**Crystals of space group P-3m1, with calculated densities of states near the Fermi level**

Calculated data: densities of states near the Fermi level of 11 crystals of space group P-3m1. Method: r2SCAN+rVV10. Program: VASP. Relaxation of the structures was done earlier, with rev-vdW-DF2. The mean atomic mass is given for reference. It follows directly from the formula.

| crystal | mean atomic mass (u) | DOS within 0.2 eV of the Fermi level (states/eV per atom) |
|---|---|---|
| HfPdTe4 | 132.55 | 0.266 |
| Au2Ge2Te5 | 130.80 | 0.385 |
| ZrTaTe4 | 130.43 | 0.519 |
| ZrPdTe4 | 118.01 | 0.283 |
| TiPdTe4 | 110.78 | 0.441 |
| Ga2Ge2Te5 | 102.52 | 0.339 |
| CrPtSe4 | 93.83 | 0.311 |
| Ga2Ge2Se5 | 75.51 | 0.135 |
| MoSnS4 | 57.15 | 0.231 |
| LiAuB2C2 | 41.59 | 0.253 |
| InBN2 | 38.41 | 0.164 |

Density of states near the Fermi level ranges from 0.135 states/eV per atom for Ga2Ge2Se5 to 0.519 states/eV per atom for ZrTaTe4. Mean atomic mass and density of states near the Fermi level tend to rise together. Where the mean atomic mass is higher, the density of states near the Fermi level is mostly higher. HfPdTe4 goes against this: its mean atomic mass is higher than that of TiPdTe4 (132.55 u against 110.78 u), yet its density of states near the Fermi level is lower (0.266 states/eV per atom against 0.441 states/eV per atom). Similar mean atomic mass does not mean similar density of states near the Fermi level here. HfPdTe4 and ZrTaTe4 have 132.55 u and 130.43 u, but 0.266 states/eV per atom and 0.519 states/eV per atom. Split the table by whether the crystals contain tellurium. The 6 that do have a mean density of states near the Fermi level of 0.372 states/eV per atom. The others average 0.219 states/eV per atom.